Crystals of space group P3m1 that contain carbon, computed Fermi velocity and density of states near the Fermi level

Below are 13 crystals of space group P3m1 that contain carbon. For each, Fermi velocity and density of states near the Fermi level were calculated with PBEsol, using FLEUR.

```
crystal  mean Fermi velocity (×10⁵ m/s)  DOS within 0.2 eV of the Fermi level (states/eV per atom)
TaVC                                2.6                                                       0.39
VWMoC                               2.7                                                       0.97
ZrTaCN                              2.9                                                       0.71
TaRuCN                              3.1                                                       0.61
TaSiC2                              3.3                                                       0.49
AlWMoC                              3.5                                                       0.59
ZrGeSnC                             3.6                                                       0.53
GeSnPbC                             3.9                                                       0.32
HfMoCN                              4.0                                                       0.36
HfWCN                               4.1                                                       0.35
TaGeSnC                             4.4                                                       0.50
WMoSiC                              4.5                                                       0.34
HfNbCN                              5.0                                                       0.17
```

VWMoC has the highest density of states near the Fermi level in the table, 0.97 states/eV per atom. The lowest density of states near the Fermi level belongs to HfNbCN, with 0.17 states/eV per atom. Where the Fermi velocity is higher, the density of states near the Fermi level is mostly lower. AlWMoC does not follow this. Its Fermi velocity is higher than that of TaVC, 3.5 ×10⁵ m/s against 2.6 ×10⁵ m/s. Yet its density of states near the Fermi level is higher: 0.59 states/eV per atom against 0.39 states/eV per atom. TaGeSnC and GeSnPbC likewise do not follow the tendency. For TaGeSnC, the Fermi velocity is 4.4 ×10⁵ m/s. For GeSnPbC, it is 3.9 ×10⁵ m/s. The density of states near the Fermi level is 0.50 states/eV per atom for TaGeSnC and 0.32 states/eV per atom for GeSnPbC. So TaGeSnC has the higher Fermi velocity, but its density of states near the Fermi level is higher. Of the crystals in the table, 3 contain hafnium. Mean density of states near the Fermi level of this group: 0.29 states/eV per atom. Mean density of states near the Fermi level of the others: 0.55 states/eV per atom.